The following table summarizes the formation energy and mean nearest-neighbour distance of 9 crystals of space group R-3m, as calculated with MACE at the MACE-MPA-0 level. The mean atomic mass was obtained from the formula and not from the calculations.

```
crystal     formation energy (eV/atom)  mean nearest-neighbour distance (Å)  mean atomic mass (u)
AgRu                            0.5439                               2.7463                   104
Al3Cu2                         -0.0930                               2.5992                    42
Al2FeCoAs2                     -0.2709                               2.4104                    53
K4ZnP2                         -0.4127                               2.8194                    41
CaLi4MgSn2                     -0.4128                               2.8712                    41
TaVC2                          -0.5258                               2.1453                    64
LaAgO2                         -2.3609                               2.1683                    70
Ca3Zn2O5                       -2.3956                               2.2935                    33
Mg6CdO7                        -2.5702                               2.1448                    26
```

Of all entries, CaLi4MgSn2 shows the largest mean nearest-neighbour distance (2.8712 Å) and Mg6CdO7 the smallest (2.1448 Å). Crystals with a higher formation energy tend to have a larger mean nearest-neighbour distance as well. Contrary to this tendency, Al3Cu2 has a higher formation energy than CaLi4MgSn2 (-0.0930 eV/atom against -0.4128 eV/atom), while its mean nearest-neighbour distance is smaller (2.5992 Å against 2.8712 Å). An additional counterexample is provided by TaVC2 relative to Ca3Zn2O5. The higher formation energy is found for TaVC2 (-0.5258 eV/atom, as opposed to -2.3956 eV/atom), while the mean nearest-neighbour distance of TaVC2, at 2.1453 Å, is smaller than that of Ca3Zn2O5 at 2.2935 Å.